## Computed surface energy and electron affinity for films that contain oxygen

All entries in the table come from PBE calculations in the unnamed plane-wave code and give the surface energy and electron affinity of 17 films that contain oxygen.

```
crystal         crystal structure    film  surface energy (J/m²)  electron affinity (eV)
GeO2(001)                  rutile  10.2 Å                   1.96                     6.5
Mg3ZnO4(11-20)               R-3m   6.0 Å                   1.84                     3.4
ZrO2(010)                  Pca2_1   5.1 Å                   1.37                     3.9
Y2O3(0001)                   R-3c   7.6 Å                   1.33                     1.4
HfO2(001)                  P2_1/c  10.6 Å                   1.31                     2.9
TiVO4(100)                 Pmn2_1   4.4 Å                   1.19                     5.3
SiO2(110)                  rutile   9.0 Å                   1.15                     4.2
Al2O3(10-11)                 R-3c   6.0 Å                   1.10                     3.2
AlBiO3(11-20)                 R3c  10.8 Å                   1.08                     3.3
Ag2O3(010)                   Fdd2  12.9 Å                   0.98                     6.4
BaSb2O6(11-20)              P-31m   8.1 Å                   0.97                     4.8
SrTiO3(100)                I4/mcm  11.1 Å                   0.87                     3.6
NaNbO3(10-11)                 R-3  17.9 Å                   0.57                     2.6
TiO2(110)                    C2/m   7.2 Å                   0.53                     4.5
SnO2(0001)                 P3_221   8.5 Å                   0.39                     5.7
NaLaSeO(11-20)                R3m  12.0 Å                   0.36                     2.3
BaAu2PbO4(010)               C2/m   3.8 Å                   0.29                     4.9
```

No clear trend connects surface energy with electron affinity in this set. Of all entries, GeO2(001) has the highest surface energy, at 1.96 J/m², and BaAu2PbO4(010) the lowest surface energy, at 0.29 J/m².